Computed mean nearest-neighbour distance, density and formation energy of crystals that contain strontium

The table that follows gives calculated values of mean nearest-neighbour distance, density and formation energy for 10 crystals that contain strontium. All calculations were run in VASP 6.6.1 with PBEsol.

```
crystal             mean nearest-neighbour distance (Å)  density (g/cm³)  formation energy (eV/atom)
SrCaHf2O6 (P4/mmm)                                2.208             7.10                       -3.41
Ba2SrTi3O9 (Cm)                                   2.058             5.76                       -3.24
SrZrTiPbO6 (F-43m)                                2.141             6.77                       -2.90
SrMgHfPbO6 (Pmm2)                                 2.095             6.78                       -2.36
Sr2RuSnO6 (P4/mmm)                                2.143             6.44                       -2.07
SrCaBi (I4/mmm)                                   3.254             5.34                       -0.73
SrAg2Te2 (P-3m1)                                  2.915             6.62                       -0.71
Sr4CdHgGe2 (R-3m)                                 3.332             5.83                       -0.53
BaSrAl8 (Cmmm)                                    2.806             3.27                       -0.23
SrZn2Cu3 (P6/mmm)                                 2.615             6.92                       -0.13
```

A higher formation energy generally goes along with a larger mean nearest-neighbour distance in this table. Counter to this trend, the formation energy of SrMgHfPbO6 (-2.36 eV/atom) is higher than that of SrCaHf2O6 (-3.41 eV/atom), and yet the mean nearest-neighbour distance of SrMgHfPbO6 (2.095 Å) is smaller than that of SrCaHf2O6 (2.208 Å). Within this set, Sr4CdHgGe2 shows the largest mean nearest-neighbour distance and Ba2SrTi3O9 the smallest.